For 7 point defects in crystals that contain oxygen, the maximum atomic spin moment and gap between filled and empty levels were calculated with HSE06 in the unnamed code, and the results are collected below. The geometries were taken from an earlier relaxation with r2SCAN, a method different from the one used here.

```
crystal    crystal structure                                      defect  max. spin moment of an atom (μB)  gap between filled and empty levels (eV)
ScZn3GaO6                R3m  Zn vacancy (site 3 of 3), cell of 32 atoms                               0.7                                     0.429
Na3InP2O8               C2/m  Na vacancy (6-fold site), cell of 41 atoms                               0.1                                     0.000
AlGa3O6                   R3                  Hg-doped, cell of 40 atoms                               0.2                                     0.000
YTaO4                   C2/c                  Sr-doped, cell of 24 atoms                               0.3                                     0.208
Ba2CoO4                 Pnma                  Fe-doped, cell of 28 atoms                               3.0                                     2.205
SnO2                  rutile                                    6.25% As                               0.5                                     0.912
Nb2Cu3O8                 P-1                  Mo-doped, cell of 26 atoms                               0.8                                     0.548
```

Crystals with a larger maximum atomic spin moment tend to have a larger gap between filled and empty levels as well. The Zn vacancy in ScZn3GaO6 and SnO2 with 6.25% As provide a counterexample. The maximum atomic spin moment of the Zn vacancy in ScZn3GaO6 is larger (0.7 μB against 0.5 μB), but the gap between filled and empty levels of the Zn vacancy in ScZn3GaO6 is smaller (0.429 eV against 0.912 eV).